The table lists the density and volume per atom of 13 crystals of space group Aem2, calculated with r2SCAN in VASP. The mean atomic mass needs no calculation, since it follows from each formula.

```
crystal	density (g/cm³)	mean atomic mass (u)	volume per atom (Å³)
LaYMgO4	5.8	45	13.005
ZnBeGeSnP4	4.0	49	20.006
MgGa2SiAs4	4.4	61	23.113
Al2Ga2SbAs2P	4.4	62	23.630
CdSiAs2	5.0	73	24.232
CdSnAs2	5.5	95	28.555
CdCu2SiTe4	5.7	97	28.092
CdAg2SnTe2Se2	5.7	108	31.064
Cu2HgSiTe4	6.4	108	28.097
Cu2HgGeTe4	6.5	114	28.957
MgZnCdHgTe4	5.7	114	33.131
Cu2HgSnTe4	6.6	120	30.264
In2HgTe4	6.1	134	36.345
```

The density ranges from 4.0 g/cm³ for ZnBeGeSnP4 to 6.6 g/cm³ for Cu2HgSnTe4. Density and mean atomic mass mostly change together, with higher densities going along with higher mean atomic masses. Compare LaYMgO4 and CdSiAs2. With 5.8 g/cm³, the density of LaYMgO4 is higher than the 5.0 g/cm³ of CdSiAs2, yet its mean atomic mass, 45 u, is lower than 73 u. The lower density of CdSiAs2 comes from the room its atoms take up. Each occupies 24.232 Å³ on average, against 13.005 Å³ in LaYMgO4. This more than offsets the heavier atoms of CdSiAs2, because density is mean atomic mass over volume per atom. Cu2HgSiTe4 and MgZnCdHgTe4 also run against the trend. The density of Cu2HgSiTe4 is higher (6.4 g/cm³ against 5.7 g/cm³), but the mean atomic mass of Cu2HgSiTe4, 108 u, is lower than the 114 u found for MgZnCdHgTe4. Although the atoms of MgZnCdHgTe4 are heavier than those of Cu2HgSiTe4, MgZnCdHgTe4 is less dense. The reason is its larger volume per atom, 33.131 Å³ compared with 28.097 Å³. Density is mean atomic mass divided by volume per atom, so the extra volume outweighs the extra mass.